**Results for crystals of space group P6_3/mmc that contain sulfur: volume per atom, formation energy and density**

Listed are 8 crystals of space group P6_3/mmc that contain sulfur with their volume per atom, formation energy and density, as calculated by LDA in the unnamed plane-wave code.

| crystal | volume per atom (Å³) | formation energy (eV/atom) | density (g/cm³) |
|---|---|---|---|
| BaVS3 | 20.1 | -1.5673 | 4.7 |
| TaPbS2 | 20.8 | -1.0407 | 9.0 |
| NbPbS2 | 20.9 | -1.0729 | 7.3 |
| BaTiS3 | 21.1 | -1.8674 | 4.4 |
| BaNbS3 | 21.7 | -1.6737 | 5.0 |
| BaTaS3 | 21.7 | -1.6837 | 6.3 |
| BaZrS3 | 23.5 | -1.9424 | 4.6 |
| PbSbS2 | 25.6 | -0.1592 | 6.4 |

- At the ends of the range of the formation energy stand PbSbS2 (-0.1592 eV/atom) and BaZrS3 (-1.9424 eV/atom).
- Crystals with a higher formation energy tend to have a higher density as well, though not without exceptions.
- An exception is seen for BaVS3 and BaTaS3: BaVS3 has the higher formation energy of the two (-1.5673 eV/atom against -1.6837 eV/atom), yet its density is lower (4.7 g/cm³ against 6.3 g/cm³).
- Each step down the group lowers the formation energy, as the series BaVS3 -1.5673 eV/atom, BaNbS3 -1.6737 eV/atom, BaTaS3 -1.6837 eV/atom shows.